The table below lists the volume per atom and density of 13 crystals that contain fluorine, as calculated with CHGNet 0.3.0 in the chgnet package. Unlike the other columns, the mean atomic mass was not calculated but taken from the formula.

| crystal | structure | volume per atom (Å³) | density (g/cm³) | mean atomic mass (u) |
|---|---|---|---|---|
| MnPbAsF | P4/nmm | 18.736 | 7.9 | 89.0 |
| MnZnF4 | P4/mmm | 11.533 | 4.7 | 32.7 |
| SbO2F | P4/mmm | 15.442 | 4.6 | 43.2 |
| RbNbF3 | cubic perovskite | 17.501 | 4.5 | 47.1 |
| CuAsF4 | Cmmm | 14.021 | 4.2 | 35.7 |
| CrCuF4 | Cmmm | 12.678 | 4.2 | 31.9 |
| Al2GeO4F2 | Pnma | 10.524 | 4.0 | 25.4 |
| InCoF4 | P-43m | 17.737 | 3.9 | 41.6 |
| MnInF4 | P-43m | 18.902 | 3.6 | 41.0 |
| KNaNiF4 | I4mm | 14.614 | 3.2 | 28.1 |
| NaAsF6 | R-3 | 14.713 | 3.0 | 26.5 |
| K2NaAlF6 | Fm-3m | 14.048 | 2.9 | 24.2 |
| NaF | rock salt | 12.996 | 2.7 | 21.0 |

On the whole, the mean atomic mass is higher where the volume per atom is larger, though the tendency is not without exceptions. An exception is K2NaAlF6: its volume per atom is larger than that of MnZnF4 (14.048 Å³ against 11.533 Å³), yet its mean atomic mass is lower (24.2 u against 32.7 u). MnPbAsF and MnInF4 have nearly the same volume per atom (18.736 Å³ and 18.902 Å³), but clearly different mean atomic mass (89.0 u and 41.0 u).